**Table: density and volume per atom of crystals of space group P3m1**

The table lists density and volume per atom for 10 crystals of space group P3m1. All values were calculated with rev-vdW-DF2 in VASP 6.6.1.

| crystal | density (g/cm³) | volume per atom (Å³) |
|---|---|---|
| GeSn6C5 | 6.49 | 18.0 |
| TaMo3Se3S5 | 6.25 | 19.2 |
| HfWSeS3 | 7.33 | 20.3 |
| ZrWSeS3 | 5.99 | 20.8 |
| Zr4Ge3Pb4C5 | 7.19 | 21.2 |
| Pt5Te3Se6S | 9.59 | 21.5 |
| WSn2Se3S3 | 6.11 | 22.8 |
| Ti3MoTe4Se4 | 6.15 | 24.0 |
| SnPbSeC | 6.88 | 25.2 |
| InGe2SbTe5 | 6.36 | 29.6 |

Volume per atom does not tell us much about density here. There is no clear pattern. Density is the mean atomic mass divided by the volume per atom. With mass in u and volume in Å³, multiply by 1.6605 to get g/cm³. The volume per atom ranges from 18.0 Å³ for GeSn6C5 to 29.6 Å³ for InGe2SbTe5.